Calculated density, band gap and mean nearest-neighbour distance of crystals of space group C2/m that contain bismuth

We calculated the density, band gap and mean nearest-neighbour distance of 10 crystals of space group C2/m that contain bismuth with PBEsol, using GPAW 26.7.0, and list them in the following table. The mean atomic mass is taken from the formulas. It is not an output of the calculations.

```
crystal       density (g/cm³)  band gap (eV)  mean nearest-neighbour distance (Å)  mean atomic mass (u)
Tl2BiSbSe4                7.8           0.00                               2.9619                   132
BiSb6                     7.6           0.00                               3.0596                   134
Ba2BiSbO6                 7.5           1.75                               2.1751                    70
Bi2Sb2Te3Se3              7.1           0.00                               2.8854                   128
BiTeS                     6.9           0.00                               2.7511                   123
Sr2BiSbO6                 6.8           2.03                               2.1297                    60
BiS2                      6.5           0.89                               2.4580                    91
Ca2BiSbO6                 6.1           2.23                               2.0922                    51
Mg3Bi2                    5.9           0.00                               2.9522                    98
Li2InBiS4                 4.9           1.28                               2.6365                    58
```

A larger band gap mostly goes with a smaller mean nearest-neighbour distance, though not in every case. Li2InBiS4 runs against this trend: its band gap is larger than that of BiS2 (1.28 eV against 0.89 eV), yet its mean nearest-neighbour distance is larger (2.6365 Å against 2.4580 Å). With PBEsol, calculated band gaps usually fall short of measurement.